**Table of maximum atomic spin moment and gap between filled and empty levels for point defects in crystals that contain nitrogen**

The table below gives maximum atomic spin moment and gap between filled and empty levels for 6 point defects in crystals that contain nitrogen, all calculated with PBEsol0 using the unnamed plane-wave code. Before these calculations, the structures had been relaxed with PBEsol.

```
crystal          crystal structure                                                                 defect  max. spin moment of an atom (μB)  gap between filled and empty levels (eV)
Sc3Al3GaIn4BN12                 P3                             In vacancy (site 3 of 4), cell of 23 atoms                             0.652                                     1.846
Sn3N4                         P31c                                              C-doped, cell of 28 atoms                             0.545                                     2.197
GaInN2                       P-4m2  Ga vacancy, −0.5% biaxial strain in the (001) plane, cell of 31 atoms                             0.513                                     1.322
AlN                    zinc blende                                              C-doped, cell of 54 atoms                             0.386                                     0.000
Ge3N4                        Fd-3m                                              C-doped, cell of 28 atoms                             0.351                                     0.000
SiGeN2O                       P2_1                                             Ga-doped, cell of 30 atoms                             0.342                                     0.918
```

Where the gap between filled and empty levels is larger, the maximum atomic spin moment is usually larger too. One exception is Ga-doped SiGeN2O: its gap between filled and empty levels is larger than that of C-doped AlN (0.918 eV against 0.000 eV), yet its maximum atomic spin moment is smaller (0.342 μB against 0.386 μB).